Crystals that contain arsenic: band gap, transverse speed of sound and elastic constant C44

The band gap, transverse speed of sound and elastic constant C44 given here for 7 crystals that contain arsenic are computed values. They come from r2SCAN calculations carried out with VASP 6.6.1.

| crystal | structure | band gap (eV) | transverse speed of sound (km/s) | C44 (GPa) |
|---|---|---|---|---|
| In6SbAs5 | P3m1 | 0.000 | 2.186 | 23.8 |
| In2AsN | P-4m2 | 0.000 | 2.285 | 40.4 |
| In4AsN3 | P-43m | 0.000 | 2.516 | 56.4 |
| HfAs | rock salt | 0.000 | 2.535 | 39.2 |
| AlInAs2 | P-4m2 | 1.197 | 2.755 | 46.6 |
| AlInAs2 | I-42d | 1.298 | 2.772 | 48.0 |
| Ga5InAs6 | P3m1 | 0.447 | 2.833 | 38.0 |

Crystals with a larger band gap tend to have a higher transverse speed of sound. The trend is not strict. An example against the trend is AlInAs2 (P-4m2). Its band gap of 1.197 eV exceeds the 0.447 eV of Ga5InAs6. Its transverse speed of sound of 2.755 km/s is nonetheless lower than that of Ga5InAs6, which is 2.833 km/s.